For 11 crystals of space group R3m, the table gives the density, minimum direct gap and c-axis phonon-limited electron mobility at 300 K, as calculated with r2SCAN in VASP. The mobility also draws on other calculations: HSE06 bands from VASP, and GGA electron–phonon couplings from Quantum ESPRESSO. The column of mean atomic mass is derived from the formula alone.

```
crystal	density (g/cm³)	minimum direct gap (eV)	c-axis phonon-limited electron mobility at 300 K (cm²/(V s))	mean atomic mass (u)
HfGeO3	7.1	4.074	50	60
InAsO3	5.1	3.851	58	48
BaSbH	4.7	1.321	68	87
HfPbO3	10.1	3.489	74	87
HfSnO3	8.1	3.140	101	69
Ga2O3	6.1	2.623	192	37
ZnO	5.7	1.184	355	41
MgZnSe2	4.2	2.236	435	62
Al2AsP	3.1	2.620	477	40
Al2SbP	3.5	0.842	718	52
Al2GaInN4	5.1	1.434	985	37
```

The c-axis phonon-limited electron mobility at 300 K is highest for Al2GaInN4 (985 cm²/(V s)) and lowest for HfGeO3 (50 cm²/(V s)). The c-axis phonon-limited electron mobility at 300 K tends to be lower where the minimum direct gap is larger.

An exception: the minimum direct gap of Ga2O3 is larger than that of BaSbH (2.623 eV against 1.321 eV), but its c-axis phonon-limited electron mobility at 300 K is higher (192 cm²/(V s) against 68 cm²/(V s)). For the 3 crystals that contain aluminium, the c-axis phonon-limited electron mobility at 300 K averages 727 cm²/(V s). For the remaining crystals it averages 167 cm²/(V s).